For each of 16 films with (110) faces, the electron affinity, ionisation energy and band gap were calculated with HSE06@PBE, using GPAW, and are entered in the table. All crystal structures had first been relaxed with r2SCAN.

| crystal | crystal structure | film | electron affinity (eV) | ionisation energy (eV) | band gap (eV) |
|---|---|---|---|---|---|
| SiO2(110) | C222_1 | 4.4 Å | 2.27 | 9.733 | 7.466 |
| MgSe(110) | zinc blende | 12.6 Å | 3.18 | 6.859 | 3.675 |
| CdS(110) | zinc blende | 12.4 Å | 4.30 | 6.648 | 2.347 |
| Al2AsP(110) | Pmn2_1 | 3.4 Å | 2.75 | 6.223 | 3.470 |
| TlI(110) | CsCl type | 5.9 Å | 3.38 | 6.002 | 2.622 |
| GaP(110) | zinc blende | 5.8 Å | 4.76 | 5.861 | 1.101 |
| Li2Se(110) | antifluorite | 12.8 Å | 1.83 | 5.828 | 4.000 |
| SiC(110) | zinc blende | 6.2 Å, H-capped | 2.31 | 5.771 | 3.459 |
| MgSnAs2(110) | I-42d | 10.8 Å | 4.13 | 5.534 | 1.400 |
| BeSiAs2(110) | I-42d | 15.1 Å | 4.47 | 5.505 | 1.036 |
| SrC2(110) | I4/mmm | 8.7 Å | 2.46 | 5.497 | 3.041 |
| BAs(110) | zinc blende | 22.0 Å | 4.37 | 5.413 | 1.040 |
| Na2Se(110) | antifluorite | 19.3 Å | 2.43 | 5.263 | 2.834 |
| SrCaTe2(110) | P4/mmm | 9.7 Å | 2.26 | 4.998 | 2.737 |
| Pb2SeS(110) | P4/mmm | 9.0 Å | 3.47 | 4.725 | 1.254 |
| Cs2Te3(110) | Cmc2_1 | 6.9 Å | 2.56 | 4.427 | 1.865 |

Range of electron affinity: from 1.83 eV for Li2Se(110) up to 4.76 eV for GaP(110). On the whole, crystals with a larger electron affinity have a smaller band gap, though not without exception. The trend fails for MgSe(110) and SrCaTe2(110). Although the electron affinity of MgSe(110) is larger (3.18 eV, against 2.26 eV), its band gap is larger, at 3.675 eV against 2.737 eV. The electron affinity hardly differs between SiO2(110) (2.27 eV) and SrCaTe2(110) (2.26 eV), yet the band gap does: 7.466 eV against 2.737 eV.